## Band gaps for crystals that contain tellurium

For 7 crystals that contain tellurium I ran PBE calculations in Quantum ESPRESSO. The table shows the resulting band gaps. The mean atomic mass column comes straight from the chemical formula, not from the calculations.

```
crystal,structure,mean atomic mass (u),band gap (eV)
HgSbTe2,P-6m2,144,0.000
MoTeO6,Cmcm,40,0.165
Mg2Cd2HgTe5,P3m1,111,0.300
SnTe,rock salt,123,0.000
Zn2TeS,P-4m2,73,0.875
Li3VTe4O12,P1,39,1.965
PdPtTe2,R3m,139,0.000
```

The mean atomic mass and the band gap run against each other fairly well: a higher mean atomic mass mostly means a smaller band gap, with some exceptions. I'd point to Mg2Cd2HgTe5 and MoTeO6 as one exception. The mean atomic mass is 111 u for Mg2Cd2HgTe5 and 40 u for MoTeO6, while the band gap is 0.300 eV for Mg2Cd2HgTe5 and 0.165 eV for MoTeO6, so the band gap of Mg2Cd2HgTe5 is larger despite its higher mean atomic mass.

Keep in mind that PBE tends to give band gaps smaller than measured.